## The density, Fermi velocity and volume per atom of crystals that contain copper

For 6 crystals that contain copper, the density, Fermi velocity and volume per atom were calculated with rSCAN using GPAW 26.7.0, and the results are collected in the following table. Derived from the formula alone, the mean atomic mass is not a calculated result.

```json
[
  {"crystal": "ScInCu2 (Heusler)", "mean atomic mass (u)": 71.7, "density (g/cm³)": 7.395, "mean Fermi velocity (×10⁵ m/s)": 6.4, "volume per atom (Å³)": 16.104},
  {"crystal": "CuS (rock salt)", "mean atomic mass (u)": 47.8, "density (g/cm³)": 5.518, "mean Fermi velocity (×10⁵ m/s)": 7.7, "volume per atom (Å³)": 14.385},
  {"crystal": "YCu (CsCl type)", "mean atomic mass (u)": 76.2, "density (g/cm³)": 6.107, "mean Fermi velocity (×10⁵ m/s)": 6.2, "volume per atom (Å³)": 20.725},
  {"crystal": "TiCu2 (P6/mmm)", "mean atomic mass (u)": 58.3, "density (g/cm³)": 7.458, "mean Fermi velocity (×10⁵ m/s)": 4.3, "volume per atom (Å³)": 12.985},
  {"crystal": "CuSe (rock salt)", "mean atomic mass (u)": 71.3, "density (g/cm³)": 7.096, "mean Fermi velocity (×10⁵ m/s)": 8.3, "volume per atom (Å³)": 16.674},
  {"crystal": "Cu2Mo (P6/mmm)", "mean atomic mass (u)": 74.3, "density (g/cm³)": 9.645, "mean Fermi velocity (×10⁵ m/s)": 3.0, "volume per atom (Å³)": 12.800}
]
```

The density spans from 5.518 g/cm³ for CuS up to 9.645 g/cm³ for Cu2Mo. A tendency can be seen for the Fermi velocity to be lower in crystals whose density is higher. For ScInCu2 and YCu the tendency does not hold. With 7.395 g/cm³, the density of ScInCu2 is higher than the 6.107 g/cm³ of YCu, yet its Fermi velocity, 6.4 ×10⁵ m/s, is higher than 6.2 ×10⁵ m/s.